For this exercise, the net spin moment per atom and density of states near the Fermi level of 10 films with (10-10) faces were calculated with r2SCAN, using VASP 6.6.1, and collected in the table below. Before these calculations, the crystal structures had been relaxed with PBEsol.

| crystal | crystal structure | film | net moment per atom (μB) | DOS within 0.2 eV of the Fermi level (states/eV per atom) |
|---|---|---|---|---|
| MnPdGe(10-10) | P-62m | 4.1 Å | 1.39 | 0.406 |
| Mn3BiSb2(10-10) | – | 10 Å, Bi at the surface | 1.77 | 0.410 |
| AlCo(10-10) | R-3m | 5.4 Å | 0.61 | 0.389 |
| MnSb(10-10) | NiAs type | 13.8 Å | 1.74 | 0.387 |
| CrTe(10-10) | NiAs type | 7.0 Å | 2.00 | 0.198 |
| FeGe(10-10) | – | 7 Å, Ge at the surface | 1.07 | 0.585 |
| CoPdSn2(10-10) | P-3m1 | 3.4 Å | 0.44 | 0.622 |
| Ba2TiMnSe6(10-10) | P-3m1 | 18.0 Å | 0.29 | 0.260 |
| Nb3MoN4(10-10) | – | 10 Å, Mo at the surface | 0.20 | 0.245 |
| Ta2VN3(10-10) | – | 8 Å, V at the surface | 0.31 | 0.360 |

The density of states near the Fermi level did not follow the net spin moment per atom in any clear way here. At one end of the range stood CoPdSn2(10-10), with a density of states near the Fermi level of 0.622 states/eV per atom, the highest density of states near the Fermi level in the table. At the other end stood CrTe(10-10), with 0.198 states/eV per atom.